Table of density, mean nearest-neighbour distance and formation energy for crystals of space group Pmm2

The table lists density, mean nearest-neighbour distance and formation energy for 15 crystals of space group Pmm2, calculated at the PBEsol level with VASP. The mean atomic mass needs no calculation of the crystal and is derived from the formula alone.

```
crystal	density (g/cm³)	mean nearest-neighbour distance (Å)	mean atomic mass (u)	formation energy (eV/atom)
In3Ag3BiSb	8.83	2.9109	124.85	0.08
Pb6Te3Se2S	8.24	3.0627	151.33	-0.43
BaCaZr2O6	5.26	2.1612	45.59	-3.34
BaCaSn2O6	6.21	2.1518	51.08	-2.26
ZrHf2TaSi4	9.13	2.6564	92.69	-0.50
AlGaIn2As4	5.12	2.5107	78.25	-0.27
V2W2CN3	11.57	2.1071	65.45	-0.67
Hg4TeSeS2	7.81	2.6109	134.13	-0.15
ZrTi2TaSi4	6.50	2.6120	60.03	-0.53
Au2Pd2SnSb	11.20	2.6678	141.21	-0.03
Mo2AsP	8.24	2.4751	74.45	-0.51
CaMgMn2Bi4	8.41	2.9812	126.27	-0.07
Ga3In3As5P	5.33	2.4823	79.93	-0.24
Ga2SbP	5.04	2.4794	73.05	-0.20
CoNi2PdSi8	5.21	2.3251	42.28	-0.46
```

The mean nearest-neighbour distance ranges from 2.1071 Å for V2W2CN3 to 3.0627 Å for Pb6Te3Se2S. Crystals with a larger mean nearest-neighbour distance mostly have a higher mean atomic mass as well, though not without exception. The tendency does not hold for ZrTi2TaSi4 and Mo2AsP. With a larger mean nearest-neighbour distance (2.6120 Å against 2.4751 Å), ZrTi2TaSi4 still has a lower mean atomic mass (60.03 u against 74.45 u). Hg4TeSeS2 and ZrTi2TaSi4 have nearly the same mean nearest-neighbour distance (2.6109 Å and 2.6120 Å) but clearly different mean atomic masses (134.13 u and 60.03 u). The calculations cover crystals that may never have been made. They do not show which of them can be prepared.